For 9 point defects in crystals that contain nitrogen, the table reports the gap between filled and empty levels and maximum atomic spin moment. All entries come from r2SCAN0 calculations that we run in VASP 6.6.1. All calculations use structures that we first relax with r2SCAN.

| crystal | crystal structure | defect | gap between filled and empty levels (eV) | max. spin moment of an atom (μB) |
|---|---|---|---|---|
| Zn4Si3GeN8 | P1 | Zn vacancy (site 1 of 4), cell of 31 atoms | 1.93 | 0.58 |
| Li14P2N6O3 | P-3 | Li vacancy (9-fold site), cell of 24 atoms | 0.00 | 0.22 |
| SiGe2Sn3N8 | Pm | 16.7% V | 3.08 | 0.99 |
| Sc4AlInN6 | C2/m | F interstitial, cell of 49 atoms | 2.73 | 0.53 |
| BN | zinc blende | Hg-doped, cell of 54 atoms | 0.00 | 0.15 |
| Sc3Al4GaN8 | Cm | Al vacancy (site 1 of 4), cell of 31 atoms | 2.69 | 0.33 |
| Si3Ge2SnN8 | C2 | Ge vacancy, cell of 27 atoms | 2.81 | 0.60 |
| ScAl2InN4 | P3m1 | Al vacancy (site 2 of 2), cell of 31 atoms | 2.62 | 0.60 |
| Mg2SiGeN4 | Pc | 12.5% S | 1.30 | 0.14 |

The gap between filled and empty levels and the maximum atomic spin moment follow a common trend: where the gap between filled and empty levels is larger, the maximum atomic spin moment is usually larger too. The trend does not hold for the F interstitial in Sc4AlInN6 and the Al vacancy in ScAl2InN4. Although the gap between filled and empty levels of the F interstitial in Sc4AlInN6 is larger (2.73 eV against 2.62 eV), its maximum atomic spin moment is smaller (0.53 μB against 0.60 μB). We find a further counterexample in the Al vacancy in Sc3Al4GaN8 and the Zn vacancy in Zn4Si3GeN8. With 2.69 eV, the Al vacancy in Sc3Al4GaN8 has the larger gap between filled and empty levels, while the Zn vacancy in Zn4Si3GeN8 reaches 1.93 eV. The maximum atomic spin moment of the Al vacancy in Sc3Al4GaN8, however, is smaller, at 0.33 μB compared with 0.58 μB for the Zn vacancy in Zn4Si3GeN8.